The following minimum direct gap, electron affinity and surface energy of 6 films with (010) faces come from calculations I ran in Quantum ESPRESSO with PBEsol.

| crystal | crystal structure | film | minimum direct gap (eV) | electron affinity (eV) | surface energy (J/m²) |
|---|---|---|---|---|---|
| Ta2O5(010) | Cmmm | 19.5 Å | 1.940 | 4.711 | 0.7 |
| Mg3NiC4(010) | Immm | 8.6 Å | 0.538 | 3.663 | 1.1 |
| BaCSNCl(010) | P2_1/m | 9.2 Å | 4.019 | 1.762 | 0.3 |
| HfGeO4(010) | P2_1/m | 3.9 Å | 4.491 | 3.165 | 0.5 |
| YTaO4(010) | P2/c | 5.4 Å | 4.687 | 3.009 | 0.7 |
| CdPbO2(010) | P2_1/m | 8.0 Å | 2.176 | 3.091 | 0.4 |

As a rule, a higher surface energy goes with a larger electron affinity in this table, with some exceptions. YTaO4(010) and HfGeO4(010) go against this: YTaO4(010) has the higher surface energy of the two (0.7 J/m² against 0.5 J/m²), yet its electron affinity is smaller (3.009 eV against 3.165 eV). I find the largest value of surface energy for Mg3NiC4(010), 1.1 J/m², and the smallest for BaCSNCl(010), 0.3 J/m².